# Results for crystals of space group R32: minimum direct gaps

Using SIESTA 5.4.2, PBE calculations were carried out for 9 crystals of space group R32. The table holds their calculated minimum direct gaps. Before these calculations, the structures were relaxed with PBEsol. Unlike the other columns, the mean atomic mass came from the formula rather than from the calculations.

```
crystal	mean atomic mass (u)	minimum direct gap (eV)
AlBiO3	56.8	1.23
CdSnO3	55.8	0.64
LaSc2BiO6	53.4	1.83
MgSnO3	38.2	2.34
BaZrAl2O6	37.9	3.11
CaZrCo2O6	34.5	0.30
SrZrAl2O6	32.9	3.55
YAlO3	32.8	4.34
CaZrAl2O6	28.1	3.72
```

Where the mean atomic mass was higher, the minimum direct gap was usually smaller. LaSc2BiO6 (mean atomic mass 53.4 u, minimum direct gap 1.83 eV) and CaZrCo2O6 (mean atomic mass 34.5 u, minimum direct gap 0.30 eV) did not fit: the crystal with the higher mean atomic mass had the larger minimum direct gap.

Averaged over the 5 crystals that contain aluminium, the minimum direct gap was 3.19 eV, against 1.28 eV for the rest. The minimum direct gap was largest for YAlO3, with 4.34 eV, and smallest for CaZrCo2O6, with 0.30 eV. These calculations did not show whether all of these crystals can be made, and some exist only on paper.